Defect formation energy and maximum gap near the Fermi level of point defects in crystals that contain oxygen

The defect formation energy and maximum gap near the Fermi level given here for 11 point defects in crystals that contain oxygen were calculated, with PBEsol as the method and Quantum ESPRESSO as the code.

```
crystal,crystal structure,defect,defect formation energy (eV),max. gap near the Fermi level (eV)
Sc2AlGaO6,R3,"Al-on-Sc antisite (site 2 of 2), cell of 40 atoms",1.6,4.33
Mg2ZnO3,Pmmm,"Mg-on-Zn antisite, cell of 48 atoms",-2.8,2.57
BaSrTi2O6,R3m,"Sr vacancy, cell of 39 atoms",8.8,2.17
Zn4SiGeO8,I-4,"Si interstitial, cell of 29 atoms",1.8,2.13
ZrHf3O8,P2/m,"Li interstitial, cell of 25 atoms",0.1,3.65
Si3GeO8,Immm,"Ge-on-Si antisite (site 2 of 2), cell of 48 atoms",3.3,3.82
MgO,rock salt,"O interstitial, cell of 55 atoms",8.2,4.08
Cu2O,R-3m,"O vacancy, cell of 23 atoms",2.7,1.31
Mg4HfTiO8,P222_1,"Mg vacancy (site 2 of 3), cell of 27 atoms",8.8,3.33
InCuO2,R-3m,"In interstitial, cell of 29 atoms",2.1,0.36
Y2TaNbO8,C2,"O vacancy (site 3 of 4), cell of 23 atoms",6.4,2.68
```

Although the maximum gap near the Fermi level of the Sr vacancy in BaSrTi2O6 (2.17 eV) is close to that of the Si interstitial in Zn4SiGeO8 (2.13 eV), their defect formation energy differs clearly, 8.8 eV for the Sr vacancy in BaSrTi2O6 and 1.8 eV for the Si interstitial in Zn4SiGeO8. The defect formation energy does not follow the maximum gap near the Fermi level in any clear way in this set.

The defects are neutral, and their energies are for atoms exchanged with the pure elements.